The table below holds 8 crystals that contain indium. Its columns give the minimum direct gaps. The values come from calculations with HSE06 in VASP 6.6.1. The geometries come from an earlier relaxation with r2SCAN. Unlike the other columns, the mean atomic mass is not computed. It is taken from the formula.

| crystal | mean atomic mass (u) | minimum direct gap (eV) |
|---|---|---|
| Sc2AlInO6 (P-6m2) | 32.8 | 4.301 |
| LaSc4InN6 (C2/m) | 43.1 | 2.457 |
| YSc2InN4 (P4/mmm) | 43.7 | 1.419 |
| NbInO4 (P2/c) | 45.3 | 4.941 |
| GaInBP3 (Imm2) | 48.0 | 1.198 |
| InN (R3m) | 64.4 | 0.549 |
| AlIn2As3 (P3m1) | 80.2 | 0.993 |
| GaIn7Sb8 (P-4m2) | 115.5 | 0.300 |

Look at the mean atomic mass and the minimum direct gap side by side. Where the mean atomic mass is higher, the minimum direct gap is mostly smaller. An exception appears with NbInO4 and LaSc4InN6. Of the two, NbInO4 has the higher mean atomic mass: 45.3 u versus 43.1 u. Its minimum direct gap, however, is larger: 4.941 eV versus 2.457 eV.